The table lists the maximum zone-centre phonon frequency without LO shift and volume per atom of 8 crystals of three elements, calculated with PET-MAD-S 1.6 in UPET.

| crystal | structure | max. phonon at Γ, no LO shift (cm⁻¹) | volume per atom (Å³) |
|---|---|---|---|
| In2GeTe4 | R-3m | 158.36 | 29.79 |
| Ge4SeS3 | Pmmm | 211.53 | 20.55 |
| Al2GaBr9 | P-3m1 | 296.59 | 32.13 |
| ZrAl4Cu | Cmme | 361.73 | 17.23 |
| ScInN2 | I4_1/amd | 506.80 | 11.94 |
| Ta5VC6 | Pmmm | 638.02 | 10.77 |
| GeSn5N8 | Pm | 816.80 | 15.90 |
| W3MoO12 | P4 | 1026.29 | 13.63 |

In most cases, a crystal with a higher maximum zone-centre phonon frequency without LO shift has a smaller volume per atom. The tendency does not hold for GeSn5N8 and ScInN2: GeSn5N8 has the higher maximum zone-centre phonon frequency without LO shift, 816.80 cm⁻¹ against 506.80 cm⁻¹, but a larger volume per atom, 15.90 Å³ against 11.94 Å³. W3MoO12 has the highest maximum zone-centre phonon frequency without LO shift in the table, 1026.29 cm⁻¹, and In2GeTe4 the lowest, 158.36 cm⁻¹.